Density and mean nearest-neighbour distance of crystals that contain titanium

Calculations with LDA in Quantum ESPRESSO 7.5 give the density and mean nearest-neighbour distance of the 19 crystals that contain titanium listed in the table below. Unlike the other columns, the mean atomic mass is not calculated but follows from the formula alone.

| crystal | structure | mean atomic mass (u) | density (g/cm³) | mean nearest-neighbour distance (Å) |
|---|---|---|---|---|
| ZrTiPb2O6 | I4mm | 64.9 | 8.33 | 2.04 |
| TiH2 | I4/mmm | 16.6 | 4.05 | 1.88 |
| Ti3MoSi8 | Amm2 | 38.7 | 4.74 | 2.46 |
| Zr2HfTiO8 | Immm | 44.7 | 6.35 | 1.99 |
| Ti3AlCu2 | P4/mmm | 49.6 | 5.93 | 2.65 |
| TiTaNbMo3 | Cmm2 | 101.6 | 10.78 | 2.68 |
| SrTiO3 | I4/mcm | 36.7 | 5.35 | 2.06 |
| HfTi3Si4 | Pmn2_1 | 54.3 | 6.13 | 2.47 |
| TiMnPb2O6 | P4/mmm | 61.3 | 9.03 | 2.05 |
| TiAl2 | I4_1/amd | 33.9 | 3.73 | 2.69 |
| TiNiGe | Pnma | 59.7 | 7.57 | 2.40 |
| TiCoSb | half-Heusler | 76.2 | 7.91 | 2.50 |
| TiPd3 | Cu3Au type | 91.8 | 10.79 | 2.71 |
| TiNbN2 | P2/m | 42.2 | 7.21 | 2.11 |
| ZrTiPb2O6 | P4/mmm | 64.9 | 8.39 | 2.12 |
| ZrTiPb2O6 | P4mm | 64.9 | 8.21 | 2.02 |
| TiNbSi4 | F222 | 42.2 | 5.06 | 2.52 |
| TiCoSi | Pnma | 45.0 | 6.07 | 2.35 |
| ZrTi3N4 | Cmmm | 36.4 | 6.19 | 2.11 |

The density spans a range from 3.73 g/cm³ for TiAl2 up to 10.79 g/cm³ for TiPd3. The mean atomic mass tends to follow the density. Crystals whose density is higher mostly show a higher mean atomic mass, though not in every case. Compare TiMnPb2O6 with TiCoSb. The density is 9.03 g/cm³ for TiMnPb2O6 and 7.91 g/cm³ for TiCoSb, so that of TiMnPb2O6 is higher. Even so, the mean atomic mass of TiMnPb2O6, 61.3 u, is lower than that of TiCoSb, 76.2 u. The lower density of TiCoSb compared with TiMnPb2O6 comes from the space its atoms occupy. The volume per atom is 15.994 Å³ for TiCoSb and 11.274 Å³ for TiMnPb2O6, and this outweighs the heavier atoms of TiCoSb, since density is mean atomic mass over volume per atom. The comparison of TiNbN2 with Ti3AlCu2 likewise runs against the trend. The density of TiNbN2 is higher (7.21 g/cm³ versus 5.93 g/cm³), but its mean atomic mass of 42.2 u is lower than the 49.6 u of Ti3AlCu2. The atoms of Ti3AlCu2 are heavier than those of TiNbN2, yet Ti3AlCu2 is less dense. The explanation is that each atom takes up more room, 13.903 Å³ against 9.722 Å³, and since density is mean atomic mass over volume per atom, the volume wins. If we separate the 4 crystals that contain lead from the rest, the mean density is 8.49 g/cm³ in the first group and 6.52 g/cm³ in the second.